Computed values of lattice parameter b and maximum zone-centre phonon frequency without LO shift, crystals of space group P2/m that contain selenium

Here you find 8 crystals of space group P2/m that contain selenium, each with its lattice parameter b and maximum zone-centre phonon frequency without LO shift. These numbers come from rVV10 calculations run in the unnamed plane-wave code.

```
crystal     b (Å)  max. phonon at Γ, no LO shift (cm⁻¹)
SiSeS        3.44                                 489.0
GeSeS        3.59                                 315.5
Hf3TaSe6S2   3.69                                 296.2
ZrPt3Se4S4   3.71                                 322.9
HfPtSe4      3.81                                 209.3
As4Te4SeS    4.02                                 208.6
Sb4Te4SeS    4.27                                 171.2
Bi4Te4SeS    4.36                                 167.5
```

The maximum zone-centre phonon frequency without LO shift is highest for SiSeS (489.0 cm⁻¹) and lowest for Bi4Te4SeS (167.5 cm⁻¹). In most cases, the crystal with the larger lattice parameter b has the lower maximum zone-centre phonon frequency without LO shift. ZrPt3Se4S4 and GeSeS go against this tendency. With a lattice parameter b of 3.71 Å, ZrPt3Se4S4 is above GeSeS (3.59 Å), while the maximum zone-centre phonon frequency without LO shift of ZrPt3Se4S4, 322.9 cm⁻¹, is higher than that of GeSeS, 315.5 cm⁻¹. The series As4Te4SeS 208.6 cm⁻¹, Sb4Te4SeS 171.2 cm⁻¹, Bi4Te4SeS 167.5 cm⁻¹ shows a steady drop in the maximum zone-centre phonon frequency without LO shift as the element moves down the group. The 3 crystals that contain tellurium have a mean maximum zone-centre phonon frequency without LO shift of 182.4 cm⁻¹, while the others average 326.6 cm⁻¹.